Calculated formation energy, elastic constant C13, shear modulus and elastic constant C11 of crystals of three elements

I calculated the formation energy, elastic constant C13, shear modulus and elastic constant C11 of 16 crystals of three elements with MACE-MPA-0 in MACE 0.3.16 and list the results in the table below.

| crystal | formation energy (eV/atom) | C13 (GPa) | shear modulus (GPa) | C11 (GPa) |
|---|---|---|---|---|
| SrSnPb (P6_3/mmc) | -0.411 | 25 | 11.49 | 42.9 |
| Al7Si7Ge2 (P3m1) | 0.258 | 53 | 12.42 | 59.8 |
| Si12Sn3C (P3m1) | 0.165 | 35 | 33.71 | 114.1 |
| ScZrAg6 (P-6m2) | -0.093 | 57 | 31.45 | 116.1 |
| In5P3N2 (R3m) | 0.019 | 51 | 30.30 | 121.8 |
| Sc2CoPb (P4/mmm) | -0.339 | 54 | 30.78 | 147.5 |
| LaNi4Au (P-6m2) | -0.294 | 91 | 47.65 | 167.6 |
| MnPdSi (P-62m) | -0.448 | 114 | 57.10 | 216.8 |
| MnFeMo2 (P4/mmm) | 0.131 | 170 | 55.20 | 223.8 |
| GaRh3Ge2 (P6/mmm) | -0.452 | 99 | 68.17 | 245.7 |
| LuYO3 (R3c) | -3.750 | 89 | 70.07 | 266.3 |
| Fe3Co2Pt (P4/mmm) | -0.063 | 199 | 61.01 | 274.8 |
| TiMnN (I-4m2) | -0.820 | 44 | 81.22 | 279.5 |
| AlRhRu (P3m1) | -0.332 | 151 | 102.18 | 379.3 |
| ErNbC2 (R-3m) | -0.529 | 149 | 135.62 | 409.6 |
| TaNbN (P31m) | -0.892 | 217 | 98.81 | 426.1 |

- TaNbN shows the highest elastic constant C11 in the table, 426.1 GPa, while SrSnPb shows the lowest, 42.9 GPa.
- Crystals with a higher elastic constant C11 tend to have a higher shear modulus as well.
- An exception is found for In5P3N2 and Si12Sn3C: the elastic constant C11 of In5P3N2 is higher (121.8 GPa against 114.1 GPa), yet its shear modulus is lower (30.30 GPa against 33.71 GPa).
- I find a mean elastic constant C11 of 130.2 GPa for the 3 crystals that contain silicon, and of 238.5 GPa for all others.